**Table of densities of states near the Fermi level for crystals that contain zirconium**

Calculations with rSCAN, performed in GPAW, provide the densities of states near the Fermi level of the 10 crystals that contain zirconium shown below. For the relaxation of the structures, which was done first, PBEsol was used. Unlike the other columns, the mean atomic mass is derived from the formula rather than from the calculations.

| crystal | mean atomic mass (u) | DOS within 0.2 eV of the Fermi level (states/eV per atom) |
|---|---|---|
| BaLu2Zr (P-6m2) | 145 | 1.037 |
| ZrPtGe2 (Pmn2_1) | 108 | 0.365 |
| Zr6FeTe2 (P-62m) | 95 | 0.739 |
| Zr6TiTe2 (P-62m) | 94 | 0.775 |
| ZrZn2In (P4/mmm) | 84 | 0.320 |
| Zr4AlCd (P-6m2) | 84 | 0.764 |
| ZrTaSi2Ge2 (C2) | 79 | 0.245 |
| Zr4AlGe (P-6m2) | 77 | 0.724 |
| ZrZn2Ga (P4/mmm) | 73 | 0.289 |
| ZrC (rock salt) | 52 | 0.134 |

The highest density of states near the Fermi level belongs to BaLu2Zr (1.037 states/eV per atom), the lowest to ZrC (0.134 states/eV per atom). In most cases, a crystal with a higher density of states near the Fermi level than another also has the higher mean atomic mass of the two. The tendency does not hold for Zr4AlCd and ZrPtGe2: Zr4AlCd has the higher density of states near the Fermi level of the two, 0.764 states/eV per atom against 0.365 states/eV per atom, but its mean atomic mass, 84 u, is lower than that of ZrPtGe2, 108 u.